Calculations with r2SCAN in the unnamed code provided the maximum atomic spin moment and maximum gap near the Fermi level for the 9 silicon-doped crystals in the following table.

```
crystal	crystal structure	defect	max. spin moment of an atom (μB)	max. gap near the Fermi level (eV)
MgTe	wurtzite	Si-doped, cell of 36 atoms	0.754	1.6
Al3GaIn2N6	P3m1	Si-doped, cell of 36 atoms	0.229	0.7
LiNbO3	R3c	Si-doped, cell of 40 atoms	0.267	3.3
NiO	R-3m	Si-doped, cell of 64 atoms	1.600	0.7
PtS	P4_2/mmc	Si-doped, cell of 32 atoms	0.167	0.4
SrN6	Fddd	Si-doped, cell of 42 atoms	0.214	1.2
NbInO4	P2/c	Si-doped, cell of 24 atoms	0.395	3.2
Li4HN	I4_1/a	Si-doped, cell of 60 atoms	0.233	1.0
SrRuP2O8	C2/m	Si-doped, cell of 36 atoms	1.423	0.9
```

Among these crystals, the largest maximum gap near the Fermi level belongs to Si-doped LiNbO3, at 3.3 eV, and the smallest to Si-doped PtS, at 0.4 eV. In this set of crystals, the maximum gap near the Fermi level does not follow the maximum atomic spin moment in any clear way. Split by whether they contain oxygen, the crystals give mean values of maximum gap near the Fermi level of 2.0 eV for the 4 that do and 1.0 eV for those that do not.